The table lists the minimum direct gap and formation energy of 9 crystals that contain antimony, all calculated with rev-vdW-DF2 in CP2K 2026.2.

| crystal | minimum direct gap (eV) | formation energy (eV/atom) |
|---|---|---|
| GeSb4Te7 (P-3m1) | 0.16 | -0.1321 |
| SnBiSbTe4 (R3m) | 0.27 | -0.2282 |
| GeBiSbTe4 (Pm) | 0.32 | -0.1551 |
| In2Sb2Te3Se3 (Cm) | 0.32 | -0.2421 |
| InSbTe2Se (Cm) | 0.46 | -0.2203 |
| Al2Ga2SbAs3 (P-4m2) | 0.50 | -0.3049 |
| Al5InSb6 (P3m1) | 0.53 | -0.1691 |
| Sc3GeSbSe7 (P3m1) | 0.92 | -1.1517 |
| SbI3 (P-31m) | 1.76 | -0.6687 |

On the whole, the minimum direct gap is smaller where the formation energy is higher, although the rule is not strict. Al5InSb6 and In2Sb2Te3Se3 provide a counterexample. The formation energy of Al5InSb6 is higher (-0.1691 eV/atom against -0.2421 eV/atom), but the minimum direct gap of Al5InSb6 is larger (0.53 eV against 0.32 eV). Of the crystals in the table, SbI3 has the largest minimum direct gap, at 1.76 eV, while GeSb4Te7 has the smallest, at 0.16 eV. If we separate the 5 crystals that contain tellurium from the rest, their mean minimum direct gap is 0.31 eV, compared with 0.93 eV for the rest.